The degrees of spin polarisation near the Fermi level shown here for 8 crystals that contain copper were obtained by calculation, with LDA as the method and VASP 6.6.1 as the program. The crystal structures were relaxed beforehand with PBE. The mean atomic mass is not a calculated result. It follows directly from the formula.

| crystal | mean atomic mass (u) | degree of spin polarisation (%) |
|---|---|---|
| Co2CuGe2 (Pmma) | 65.33 | 2 |
| Co2Cu4PtRu (P4mm) | 83.53 | 19 |
| Mn6Cu2CO (P4/mmm) | 48.47 | 21 |
| CeZnCu (Imm2) | 89.68 | 43 |
| YFeCu (Imma) | 69.43 | 45 |
| Co3Cu3Sn2 (R-3m) | 75.61 | 51 |
| Co2Cu4PdPt (P4mm) | 84.19 | 52 |
| CrCuF4 (Cmmm) | 31.92 | 97 |

In this set, the degree of spin polarisation near the Fermi level does not follow the mean atomic mass in any recognisable way.